# Calculated density of states near the Fermi level, maximum shift of a host atom and outward shift of the neighbours for point defects in crystals that contain nitrogen

Here are the density of states near the Fermi level, maximum shift of a host atom and outward shift of the neighbours I got for 15 point defects in crystals that contain nitrogen. All values were calculated in VASP 6.6.1 with PBEsol.

```json
[
  {"crystal": "Al4PN3", "crystal structure": "Amm2", "defect": "N vacancy (site 1 of 2), cell of 31 atoms", "DOS within 0.4 eV of the Fermi level (states/eV per atom)": 0.13, "max. shift of a host atom (Å)": 0.192, "mean outward shift of neighbours (Å)": 0.115},
  {"crystal": "AlGaAsN", "crystal structure": "P3m1", "defect": "Al vacancy (next to 1 N), cell of 31 atoms", "DOS within 0.4 eV of the Fermi level (states/eV per atom)": 0.13, "max. shift of a host atom (Å)": 0.397, "mean outward shift of neighbours (Å)": 0.378},
  {"crystal": "Hf2TiC2N", "crystal structure": "I4mm", "defect": "C vacancy (next to 5 Hf and 1 Ti), cell of 29 atoms", "DOS within 0.4 eV of the Fermi level (states/eV per atom)": 0.25, "max. shift of a host atom (Å)": 0.151, "mean outward shift of neighbours (Å)": 0.071},
  {"crystal": "ZrHf4N5", "crystal structure": "R-3m", "defect": "Hf vacancy (site 1 of 2), cell of 39 atoms", "DOS within 0.4 eV of the Fermi level (states/eV per atom)": 0.26, "max. shift of a host atom (Å)": 0.096, "mean outward shift of neighbours (Å)": 0.094},
  {"crystal": "NbN", "crystal structure": "NiAs type", "defect": "Nb vacancy, cell of 35 atoms", "DOS within 0.4 eV of the Fermi level (states/eV per atom)": 0.27, "max. shift of a host atom (Å)": 0.105, "mean outward shift of neighbours (Å)": 0.087},
  {"crystal": "HfTiCN", "crystal structure": "R3m", "defect": "N vacancy, cell of 27 atoms", "DOS within 0.4 eV of the Fermi level (states/eV per atom)": 0.27, "max. shift of a host atom (Å)": 0.108, "mean outward shift of neighbours (Å)": 0.073},
  {"crystal": "Zr3CN2", "crystal structure": "P-3m1", "defect": "C-on-N antisite, cell of 24 atoms", "DOS within 0.4 eV of the Fermi level (states/eV per atom)": 0.28, "max. shift of a host atom (Å)": 0.019, "mean outward shift of neighbours (Å)": -0.007},
  {"crystal": "TiNb2MoN4", "crystal structure": "Pmm2", "defect": "Nb vacancy (site 2 of 2), cell of 31 atoms", "DOS within 0.4 eV of the Fermi level (states/eV per atom)": 0.28, "max. shift of a host atom (Å)": 0.095, "mean outward shift of neighbours (Å)": 0.065},
  {"crystal": "HfTaNbN3", "crystal structure": "P2_1/m", "defect": "Nb vacancy, cell of 23 atoms", "DOS within 0.4 eV of the Fermi level (states/eV per atom)": 0.28, "max. shift of a host atom (Å)": 0.214, "mean outward shift of neighbours (Å)": 0.002},
  {"crystal": "ZrHfTiN3", "crystal structure": "I4mm", "defect": "Hf vacancy, cell of 29 atoms", "DOS within 0.4 eV of the Fermi level (states/eV per atom)": 0.29, "max. shift of a host atom (Å)": 0.162, "mean outward shift of neighbours (Å)": 0.100},
  {"crystal": "ZrHfTi2N4", "crystal structure": "Pmm2", "defect": "Zr vacancy, cell of 31 atoms", "DOS within 0.4 eV of the Fermi level (states/eV per atom)": 0.31, "max. shift of a host atom (Å)": 0.073, "mean outward shift of neighbours (Å)": 0.058},
  {"crystal": "ZrHfN2", "crystal structure": "I4_1/amd", "defect": "Zr-on-Hf antisite, cell of 32 atoms", "DOS within 0.4 eV of the Fermi level (states/eV per atom)": 0.31, "max. shift of a host atom (Å)": 0.036, "mean outward shift of neighbours (Å)": 0.034},
  {"crystal": "Hf2NbCN2", "crystal structure": "P3m1", "defect": "C vacancy, cell of 23 atoms", "DOS within 0.4 eV of the Fermi level (states/eV per atom)": 0.32, "max. shift of a host atom (Å)": 0.077, "mean outward shift of neighbours (Å)": 0.058},
  {"crystal": "ZrTaN2", "crystal structure": "P-6m2", "defect": "Ta-on-Zr antisite, cell of 36 atoms", "DOS within 0.4 eV of the Fermi level (states/eV per atom)": 0.34, "max. shift of a host atom (Å)": 0.049, "mean outward shift of neighbours (Å)": -0.046},
  {"crystal": "TiNbCN", "crystal structure": "R3m", "defect": "C vacancy, cell of 27 atoms", "DOS within 0.4 eV of the Fermi level (states/eV per atom)": 0.38, "max. shift of a host atom (Å)": 0.154, "mean outward shift of neighbours (Å)": 0.122}
]
```

In terms of outward shift of the neighbours, the Al vacancy in AlGaAsN was at the top with 0.378 Å and the Ta-on-Zr antisite in ZrTaN2 at the bottom with -0.046 Å. There was a general tendency for a larger outward shift of the neighbours to go with a larger maximum shift of a host atom. The Hf vacancy in ZrHf4N5 and the Nb vacancy in HfTaNbN3 did not fit this. The outward shift of the neighbours of the Hf vacancy in ZrHf4N5 was larger (0.094 Å against 0.002 Å), but its maximum shift of a host atom was smaller, 0.096 Å against 0.214 Å.